## The density and volume per atom of crystals that contain nitrogen

We calculated the density and volume per atom of 11 crystals that contain nitrogen using r2SCAN+rVV10 as implemented in the unnamed code. The table below collects the values.

<table>
<tr><th>crystal</th><th>density (g/cm³)</th><th>volume per atom (Å³)</th></tr>
<tr><td>KCSN (Pbcm)</td><td>2.0</td><td>20.2</td></tr>
<tr><td>BN (P6_3/mmc)</td><td>2.3</td><td>8.9</td></tr>
<tr><td>ScAlBN3 (P3m1)</td><td>3.4</td><td>10.2</td></tr>
<tr><td>Si3N4 (I-43d)</td><td>3.5</td><td>9.5</td></tr>
<tr><td>InB3N4 (Imm2)</td><td>3.8</td><td>11.1</td></tr>
<tr><td>AlN (WC type)</td><td>3.9</td><td>8.8</td></tr>
<tr><td>Ga2B2AsN3 (Pmm2)</td><td>4.1</td><td>14.2</td></tr>
<tr><td>AlGaBN3 (P3m1)</td><td>4.5</td><td>9.2</td></tr>
<tr><td>AlGa3PN3 (Cm)</td><td>4.9</td><td>13.0</td></tr>
<tr><td>Li2SnN2 (P-3m1)</td><td>5.4</td><td>9.9</td></tr>
<tr><td>ZrV2CN2 (Imm2)</td><td>6.4</td><td>10.0</td></tr>
</table>

No clear link between the volume per atom and the density emerged from these values. Density was worked out as mean atomic mass divided by volume per atom. The factor 1.6605 turned a result in u per Å³ into g/cm³. ScAlBN3 and ZrV2CN2 had nearly the same volume per atom, 10.2 Å³ and 10.0 Å³, but clearly different densities: 3.4 g/cm³ and 6.4 g/cm³. No crystal in the table exceeded the density of ZrV2CN2, which came to 6.4 g/cm³, and none fell below the 2.0 g/cm³ of KCSN.